# Computed distance to the site's neighbours and change in volume per atom for silver-doped crystals

The following table gives calculated distance to the site's neighbours and change in volume per atom for 7 silver-doped crystals. The calculations used PET-OMat-S+D3(BJ) and were carried out in UPET.

```json
[
  {"crystal": "CdHg4Te5", "crystal structure": "I-4m2", "defect": "Ag-doped, cell of 30 atoms", "mean distance to neighbours (Å)": 2.75, "change in volume (%)": -1.0},
  {"crystal": "ZnHgS2", "crystal structure": "P3m1", "defect": "Ag-doped, cell of 36 atoms", "mean distance to neighbours (Å)": 2.45, "change in volume (%)": -0.7},
  {"crystal": "ZnCdTeSe", "crystal structure": "R3m", "defect": "Ag-doped, cell of 28 atoms", "mean distance to neighbours (Å)": 2.71, "change in volume (%)": 0.3},
  {"crystal": "HfTiO4", "crystal structure": "F-43m", "defect": "Ag-doped, cell of 24 atoms", "mean distance to neighbours (Å)": 2.02, "change in volume (%)": 1.4},
  {"crystal": "GaN", "crystal structure": "zinc blende", "defect": "Ag-doped, cell of 32 atoms", "mean distance to neighbours (Å)": 2.17, "change in volume (%)": 2.0},
  {"crystal": "ScZnAlO4", "crystal structure": "R3m", "defect": "Ag-doped, cell of 28 atoms", "mean distance to neighbours (Å)": 2.20, "change in volume (%)": 2.1},
  {"crystal": "SiO2", "crystal structure": "P3_221", "defect": "Ag-doped, cell of 27 atoms", "mean distance to neighbours (Å)": 2.00, "change in volume (%)": 6.3}
]
```

Sorting by change in volume per atom and by distance to the site's neighbours gives broadly opposite orders, since crystals with a larger change in volume per atom tend to have a smaller distance to the site's neighbours. When Ag-doped ScZnAlO4 and Ag-doped HfTiO4 are compared, the tendency is reversed: Ag-doped ScZnAlO4 has the larger change in volume per atom, 2.1 % against 1.4 %, yet its distance to the site's neighbours is larger, 2.20 Å against 2.02 Å. Of the crystals listed, Ag-doped SiO2 has the largest change in volume per atom (6.3 %) and Ag-doped CdHg4Te5 has the smallest change in volume per atom (-1.0 %).